## Calculated values of maximum gap near the Fermi level and maximum atomic spin moment for point defects in crystals that contain chlorine

The table below lists the maximum gap near the Fermi level and maximum atomic spin moment of 8 point defects in crystals that contain chlorine, as they were calculated with PBE+D3 in SIESTA. The calculations started from structures that had already been relaxed with PBEsol.

```
crystal,crystal structure,defect,max. gap near the Fermi level (eV),max. spin moment of an atom (μB)
CaH2CClO3,C2/m,"Cl vacancy, cell of 31 atoms",3.2,0.176
Cs5RbCl6,P-3m1,"H interstitial, cell of 37 atoms",2.7,0.830
BaCl2,Pnma,"Cl vacancy (3-fold site), cell of 23 atoms",4.5,0.179
Na3Ag2Cl5,Immm,"Ag vacancy, cell of 29 atoms",2.7,0.119
LiCl,rock salt,"Se-doped, cell of 54 atoms",5.2,0.653
Li3Ag3BrCl5,P3m1,"Ag vacancy (site 2 of 3), cell of 35 atoms",2.0,0.095
Cs2LiInCl4,P4mm,"S-doped, cell of 32 atoms",2.8,0.774
Na6S2ClO8F,Fm-3m,"S vacancy, cell of 35 atoms",2.2,1.426
```

Of all the crystals listed, the S vacancy in Na6S2ClO8F had the largest maximum atomic spin moment and the Ag vacancy in Li3Ag3BrCl5 the smallest. Between the maximum gap near the Fermi level and the maximum atomic spin moment, no clear relation could be made out for these crystals.